The following table collects the calculated densities of states near the Fermi level of 11 crystals of two elements. The calculations were carried out in VASP at the PW91 level. Before these calculations, the structures were relaxed with PBEsol. No calculation enters the mean atomic mass, which is given by the formula of each crystal.

| crystal | mean atomic mass (u) | DOS within 0.2 eV of the Fermi level (states/eV per atom) |
|---|---|---|
| AgAu2 (I4/mcm) | 167.3 | 0.3 |
| Cr2N (P-31m) | 39.3 | 1.0 |
| Zn2Ag (I4/mcm) | 79.5 | 0.3 |
| BaGe2 (I4_1/amd) | 94.2 | 0.4 |
| AgMo (CsCl type) | 101.9 | 1.3 |
| Nb3Sn (P6_3/mmc) | 99.4 | 1.2 |
| FeNi3 (Cu3Au type) | 58.0 | 0.8 |
| MoP (NiAs type) | 63.5 | 0.4 |
| Ge4C (Imma) | 60.5 | 0.2 |
| ScAg (CsCl type) | 76.4 | 0.8 |
| Cu7Pd (Pmm2) | 68.9 | 0.3 |

A relation between the density of states near the Fermi level and the mean atomic mass is not apparent from these data.